Calculated band gaps of crystals of space group P2_1/c

The band gaps of 6 crystals of space group P2_1/c were calculated with TASK in GPAW 26.7.0, and the results are collected in the following table. The calculations were done on structures relaxed beforehand with a separate method, r2SCAN+D3(BJ). The mean atomic mass in the table is not a result of the calculations but follows directly from the formula.

<table>
<tr><th>crystal</th><th>band gap (eV)</th><th>mean atomic mass (u)</th></tr>
<tr><td>AuCl3</td><td>1.58</td><td>76</td></tr>
<tr><td>As2S3</td><td>2.58</td><td>49</td></tr>
<tr><td>P2S3</td><td>2.85</td><td>32</td></tr>
<tr><td>H3C4S</td><td>3.05</td><td>10</td></tr>
<tr><td>CdH6C2</td><td>5.31</td><td>16</td></tr>
<tr><td>ZnH6C2</td><td>6.07</td><td>11</td></tr>
</table>

The band gap and the mean atomic mass tend to move in opposite directions: where the band gap is larger, the mean atomic mass is usually lower. CdH6C2 and H3C4S go against this tendency. CdH6C2 has the larger band gap (5.31 eV against 3.05 eV), yet its mean atomic mass is higher: 16 u against 10 u. For the 3 crystals that contain carbon, the band gap averages 4.81 eV, whereas the remaining crystals have a mean of 2.34 eV. The band gap is largest for ZnH6C2, at 6.07 eV, and smallest for AuCl3, at 1.58 eV.